The table below gives the work function, mean nearest-neighbour distance, surface energy and band gap for 10 films that contain oxygen. All numbers come from PBEsol calculations run in VASP 6.6.1.

\begin{tabular}{lrrrrrr}
\hline
crystal & crystal structure & film & work function (eV) & mean nearest-neighbour distance (Å) & surface energy (J/m²) & band gap (eV) \\
\hline
VO2(100) & P4\_2/mnm & 4.5 Å & 5.45 & 1.79 & 0.838 & 0.0 \\
CuSnO2(100) & I4mm & 7.7 Å & 4.85 & 2.00 & 0.577 & 0.0 \\
Ga2InCuO4(11-20) & P-6m2 & 7.5 Å & 4.47 & 1.92 & 1.170 & 0.0 \\
CsO2(001) & I4/mmm & 7.1 Å & 3.99 & 1.83 & 0.110 & 0.0 \\
NaCo2AgO4(010) & C2/m & 7.2 Å & 3.80 & 1.96 & 1.474 & 0.0 \\
Ti2NO(11-20) & R-3m & 7.5 Å & 3.16 & 2.02 & 2.593 & 0.0 \\
LiTaO2(11-20) & P6\_3/mmc & 5.8 Å & 3.13 & 1.96 & 2.390 & 0.0 \\
LiVO2(11-20) & R-3m & 4.1 Å & 3.10 & 1.92 & 1.511 & 0.0 \\
SrZrO2(11-20) & R3m & 3.6 Å & 2.46 & 2.14 & 0.496 & 0.0 \\
Ce2SO2(11-20) & P-3m1 & 3.9 Å & 2.17 & 2.28 & 1.030 & 0.0 \\
\hline
\end{tabular}

In this table, the work function and the surface energy are not clearly related. In work function, Ti2NO(11-20) and LiVO2(11-20) are very close, at 3.16 eV and 3.10 eV. In surface energy, they are far apart, at 2.593 J/m² and 1.511 J/m². The highest surface energy in the table belongs to Ti2NO(11-20) (2.593 J/m²). The lowest surface energy belongs to CsO2(001) (0.110 J/m²).